The Debye temperature and density of crystals of space group P6/mmm

Using the unnamed code, the Debye temperature and density of 14 crystals of space group P6/mmm were calculated with PBEsol. The results are set out in the table below.

\begin{tabular}{lrr}
\hline
crystal & elastic Debye temperature (K) & density (g/cm³) \\
\hline
Cu3W4 & 284.85 & 16.030 \\
ThLaIr6B4 & 379.62 & 15.854 \\
ThLaAg4 & 198.95 & 9.822 \\
ThZn2 & 245.11 & 9.742 \\
Mn3Ge2Pb & 397.57 & 9.076 \\
CoSn & 390.11 & 8.997 \\
Ni3Sn2Sb & 325.58 & 8.783 \\
InNi3Sn2 & 337.24 & 8.713 \\
In2Ni3Sb & 306.29 & 8.712 \\
Ni3CuSn2 & 330.28 & 8.426 \\
GaCo3Ge2 & 473.49 & 8.075 \\
ZrCo6Si6 & 664.52 & 6.692 \\
ZrNbB4 & 923.86 & 6.586 \\
VB2 & 1162.47 & 5.242 \\
\hline
\end{tabular}

The highest density in the table belongs to Cu3W4, at 16.030 g/cm³, and the lowest to VB2, at 5.242 g/cm³. There is a tendency for density and Debye temperature to run in opposite directions: a higher density generally comes with a lower Debye temperature.

An exception is ThLaIr6B4: its density is higher than that of In2Ni3Sb (15.854 g/cm³ against 8.712 g/cm³), yet its Debye temperature is higher (379.62 K against 306.29 K). A similar departure is seen with Mn3Ge2Pb and Ni3CuSn2. The density of Mn3Ge2Pb is higher than that of Ni3CuSn2, 9.076 g/cm³ against 8.426 g/cm³, but its Debye temperature, 397.57 K, is higher than that of Ni3CuSn2, which is 330.28 K.